This table covers 9 crystals of space group Pm. For each one it gives the density, volume per atom and minimum direct gap. We calculated these with PBE+D3(BJ), using Quantum ESPRESSO.

```
crystal       density (g/cm³)  volume per atom (Å³)  minimum direct gap (eV)
Sb2As2Te3Se3             6.10                27.592                      0.3
Al3B5N8                  2.63                 9.738                      2.1
In4Te2SeS                5.40                31.755                      0.3
Bi2Sb2Te3Se3             7.13                29.859                      0.2
NaSbBr2Cl2               3.51                29.567                      2.2
Ga4Se3S                  4.81                23.637                      0.9
Sb4TeSeS2I4              5.68                30.820                      1.1
Al4Se3S                  3.29                23.756                      1.2
In4Se3S                  5.32                28.431                      0.4
```

Of all the crystals, Bi2Sb2Te3Se3 has the highest density (7.13 g/cm³). Al3B5N8 has the lowest density (2.63 g/cm³). There is a trend in the table. Crystals with a higher density tend to have a smaller minimum direct gap. Sb4TeSeS2I4 does not fit the trend when compared with In4Se3S. It has the higher density of the two (5.68 g/cm³ and 5.32 g/cm³). However, its minimum direct gap is larger (1.1 eV and 0.4 eV).